**Work function and maximum atomic spin moment of films with (001) faces: calculated values**

Calculations with LDA in Quantum ESPRESSO were made for 7 films with (001) faces, and the work function and maximum atomic spin moment obtained from them are listed below. The calculations started from structures that had already been relaxed with PBEsol.

```
crystal         crystal structure                     film  work function (eV)  max. spin moment of an atom (μB)
Sr2VO4(001)                     –  13 Å, Sr at the surface                 2.1                               0.5
SrVPbO4(001)                    –  13 Å, Pb at the surface                 3.1                               0.5
MnSi(001)                   P2_13                    8.9 Å                 4.6                               2.4
SrCaCuO4(001)                   –  12 Å, Ca at the surface                 4.8                               0.0
NbCrC2(001)                     –   9 Å, Cr at the surface                 5.0                               1.4
Ir2Ru3O10(001)                  –   8 Å, Ir at the surface                 5.2                               0.0
FeB(001)                     Cmcm                    8.9 Å                 5.4                               1.5
```

In this table, knowing the work function of a crystal said little about its maximum atomic spin moment. The 4 crystals that contain oxygen had a mean maximum atomic spin moment of 0.2 μB, the others one of 1.8 μB.